Point defects in crystals that contain silicon and their distance to the site's neighbours, maximum atomic spin moment, gap between filled and empty levels and change in volume per atom

The following table gives calculated values for the distance to the site's neighbours, maximum atomic spin moment, gap between filled and empty levels and change in volume per atom of 14 point defects in crystals that contain silicon. All values come from r2SCAN calculations performed in the unnamed code.

```
crystal,crystal structure,defect,mean distance to neighbours (Å),max. spin moment of an atom (μB),gap between filled and empty levels (eV),change in volume (%)
BaSi2,Pnma,"Ag-doped, cell of 24 atoms",2.668,0.10,0.000,-0.3
CoSi,P2_13,6.25% Be,2.502,0.76,0.000,-0.4
ZnSiN2,Pna2_1,"Ag-doped, cell of 32 atoms",2.221,0.26,0.053,1.8
Si5GeN8,I-4,"Bi-doped, cell of 56 atoms",2.164,0.14,0.625,3.0
Mg2SiO4,spinel,"As-doped, cell of 28 atoms",2.154,0.34,0.000,9.5
SiC,P6_3mc,"Mg-doped, cell of 48 atoms",2.102,0.36,0.171,1.4
SiGe3O8,C2,8.33% Bi,2.100,0.24,0.845,3.0
Si3SnC4,P-43m,"Al-doped, cell of 64 atoms",1.992,0.04,0.000,-0.9
Si3GeO8,C2,"Sb-doped, cell of 48 atoms",1.955,0.20,1.282,2.9
Si3N4,Fd-3m,3.12% C,1.890,0.29,0.000,0.6
SiSn6O8,F-43m,"Fe-doped, cell of 60 atoms",1.886,3.82,0.000,0.1
Si3C5,P-43m,"Al-doped, cell of 64 atoms",1.865,0.04,0.000,2.5
MgZnSiO4,Imma,"B-doped, cell of 56 atoms",1.853,0.10,0.000,0.1
SiO2,P3_221,"Al-doped, cell of 54 atoms",1.730,0.18,0.108,1.3
```

For Fe-doped SiSn6O8 the distance to the site's neighbours is 1.886 Å and for Al-doped Si3C5 it is 1.865 Å, nearly the same value, but the maximum atomic spin moment is 3.82 μB for the former and 0.04 μB for the latter. Knowing the distance to the site's neighbours of a crystal in the table gives little indication of its maximum atomic spin moment.